# Transverse speed of sound, shear modulus and volume per atom across crystals that contain zirconium

These are calculated values, not measured ones: transverse speed of sound, shear modulus and volume per atom for 7 crystals that contain zirconium, computed with PBE using VASP.

| crystal | structure | transverse speed of sound (km/s) | shear modulus (GPa) | volume per atom (Å³) |
|---|---|---|---|---|
| ZrTiPb2O6 | Amm2 | 1.88 | 26.5 | 14.2 |
| NaZr2BiO6 | C2/m | 2.50 | 30.6 | 17.2 |
| ZrCdO3 | R32 | 2.50 | 38.1 | 13.7 |
| ZrWC2 | P-6m2 | 3.72 | 149.5 | 11.5 |
| KLaZr2O6 | Fm-3m | 4.04 | 85.5 | 14.4 |
| ZrGeO4 | Pmmm | 4.14 | 93.2 | 11.6 |
| ZrAlB4 | Pmmm | 5.32 | 134.1 | 9.4 |

There is a tendency for the volume per atom to be smaller where the shear modulus is higher. NaZr2BiO6 and ZrTiPb2O6 go against this: the shear modulus of NaZr2BiO6 is higher (30.6 GPa against 26.5 GPa), yet its volume per atom is larger (17.2 Å³ against 14.2 Å³). The volume per atom ranges from 9.4 Å³ for ZrAlB4 up to 17.2 Å³ for NaZr2BiO6.

PBE usually gives volumes slightly larger than measured, and so densities slightly too low.